The table below gives the elastic constant C13 and Grüneisen parameter of 12 crystals that contain magnesium, as calculated with PBEsol in VASP.

| crystal | structure | C13 (GPa) | Grüneisen parameter at 300 K |
|---|---|---|---|
| MgGeO3 | R-3 | 84.4 | 1.301 |
| Mg3TiB8 | P6/mmm | 62.8 | 1.316 |
| MgCO3 | R-3c | 61.0 | 1.320 |
| Mg3As2 | P-3m1 | 29.9 | 1.549 |
| MgZnGe2O6 | R3 | 90.6 | 1.363 |
| MgCdTe2 | R3m | 26.8 | 0.472 |
| CaMgGe2O6 | R-3 | 35.6 | 1.010 |
| MgSnAs2 | I-42d | 42.6 | 0.356 |
| CaMg2N2 | P-3m1 | 56.0 | 1.491 |
| Mg4GeSn | P4/mmm | 27.6 | 1.417 |
| MgZn2Se3 | P3m1 | 36.7 | 0.645 |
| Mg2HgS3 | P3m1 | 41.0 | 0.293 |

The Grüneisen parameter and the elastic constant C13 do not appear to be related in any systematic way here. The highest elastic constant C13 in the table belongs to MgZnGe2O6 (90.6 GPa). The lowest is that of MgCdTe2 (26.8 GPa). The mean elastic constant C13 is 67.9 GPa for the 4 crystals that contain oxygen, as against 40.4 GPa for the rest of the table.